For each of 14 crystals of space group P-43m that contain tellurium, the Young's modulus and mean nearest-neighbour distance were calculated with PET-OMAD-S using UPET and are given in the table below.

| crystal | Young's modulus (GPa) | mean nearest-neighbour distance (Å) |
|---|---|---|
| Mg3ZnTe4 | 35.0 | 2.7021 |
| Cu3SbTe4 | 38.3 | 2.6944 |
| Na2Cd3Te4 | 20.7 | 2.8936 |
| Mg3CdTe4 | 27.9 | 2.7894 |
| Mg4TeSe3 | 30.1 | 2.6079 |
| ZnBe3Te4 | 88.2 | 2.4677 |
| Zn3HgTe4 | 52.1 | 2.6614 |
| Cd3HgTe4 | 33.9 | 2.8143 |
| Li2Zn3Te4 | 41.5 | 2.6625 |
| Zn3CdTe4 | 56.5 | 2.6608 |
| BeHg3Te4 | 41.7 | 2.5953 |
| ZnHg3Te4 | 37.2 | 2.7145 |
| Na2Mg3Te4 | 16.7 | 2.8741 |
| Hg4TeS3 | 38.5 | 2.5934 |

The mean nearest-neighbour distance and the Young's modulus tend to move in opposite directions. Where the mean nearest-neighbour distance is larger, the Young's modulus is mostly lower. Compare Cu3SbTe4 and Mg4TeSe3. The mean nearest-neighbour distance is 2.6944 Å for Cu3SbTe4 and 2.6079 Å for Mg4TeSe3, and the Young's modulus is 38.3 GPa for Cu3SbTe4 and 30.1 GPa for Mg4TeSe3. The crystal with the larger mean nearest-neighbour distance thus has the higher Young's modulus, against the tendency.